## Table of calculated lattice parameter a, Poisson's ratio and formation energy for crystals of space group Imm2

Calculations with LDA in CP2K were carried out for 15 crystals of space group Imm2. The table gives the resulting lattice parameter a, Poisson's ratio and formation energy.

\begin{tabular}{lrrr}
\hline
crystal & a (Å) & Poisson's ratio & formation energy (eV/atom) \\
\hline
Si2Ge2PbC & 3.802 & 0.2148 & 0.2961 \\
Si3GeSn2 & 4.050 & 0.2422 & 0.1138 \\
SiGe & 3.882 & 0.2082 & 0.0156 \\
In4BAsP4 & 3.922 & 0.3248 & -0.0044 \\
In3AsP2 & 4.178 & 0.2936 & -0.2147 \\
AlIn4AsP4 & 4.100 & 0.2905 & -0.2846 \\
Al3Sb2P & 4.155 & 0.2615 & -0.3094 \\
GaB2P3 & 3.351 & 0.1835 & -0.3150 \\
Cd2HgTe2S & 4.435 & 0.3664 & -0.3374 \\
Ga3As2P & 3.922 & 0.2408 & -0.3579 \\
Al3As2P & 3.936 & 0.2609 & -0.5418 \\
Zn3Hg2SeS4 & 3.900 & 0.3475 & -0.6199 \\
ZnCd4Se2S3 & 4.074 & 0.3568 & -0.6474 \\
Al3PN2 & 3.285 & 0.2567 & -1.1987 \\
Mg3Se2S & 4.120 & 0.3488 & -1.2577 \\
\hline
\end{tabular}

Crystals with a higher Poisson's ratio tend to have a larger lattice parameter a as well, although the relation is not strict. Not every pair follows the trend, however. Zn3Hg2SeS4 has a higher Poisson's ratio than Si3GeSn2, with 0.3475 compared with 0.2422, but its lattice parameter a of 3.900 Å is smaller than the 4.050 Å of Si3GeSn2. At the two ends of the range in Poisson's ratio are GaB2P3, with 0.1835, and Cd2HgTe2S, with 0.3664. The mean Poisson's ratio is 0.3549 for the 4 crystals that contain sulfur and 0.2525 for all other crystals in the table.